## Selenium vacancies, calculated gap between filled and empty levels and defect formation energy

Calculated values of gap between filled and empty levels and defect formation energy are given below for 10 selenium vacancies. All calculations used PBE and were run in VASP.

| crystal | crystal structure | defect | gap between filled and empty levels (eV) | defect formation energy (eV) |
|---|---|---|---|---|
| Cd8TeSe3S4 | Pm | Se vacancy (site 1 of 3), cell of 31 atoms | 0.430 | 2.7 |
| Ga2TeSe | – | Se vacancy, sheet, cell of 35 atoms | 0.494 | 3.1 |
| HgCdSe2 | P3m1 | Se vacancy (next to 1 Cd and 3 Hg), cell of 35 atoms | 0.532 | 1.4 |
| As2Se3 | – | Se vacancy (site 1 of 3), sheet, cell of 29 atoms | 0.943 | 0.8 |
| Ga2SeS | – | Se vacancy, sheet, cell of 35 atoms | 0.965 | 2.4 |
| Zn3Cd3Se2S4 | P3m1 | Se vacancy (next to 3 Cd and 1 Zn), cell of 35 atoms | 1.146 | 1.8 |
| Zn5CdSe2S4 | P3m1 | Se vacancy (next to 4 Zn), cell of 35 atoms | 1.199 | 3.4 |
| La3CuGeSe7 | P6_3 | Se vacancy (site 3 of 3), cell of 23 atoms | 1.214 | 1.4 |
| Cd2SeS | R3m | Se vacancy, cell of 27 atoms | 1.315 | 2.4 |
| Mg4CdSe5 | R3m | Se vacancy (site 1 of 5), cell of 29 atoms | 1.535 | 3.5 |

No clear trend links gap between filled and empty levels with defect formation energy across these crystals. For defect formation energy, the extremes are the Se vacancy in Mg4CdSe5 at 3.5 eV and the Se vacancy in As2Se3 at 0.8 eV, the former being the highest and the latter the lowest in the table. The defects are neutral, and their energies are for atoms exchanged with the pure elements.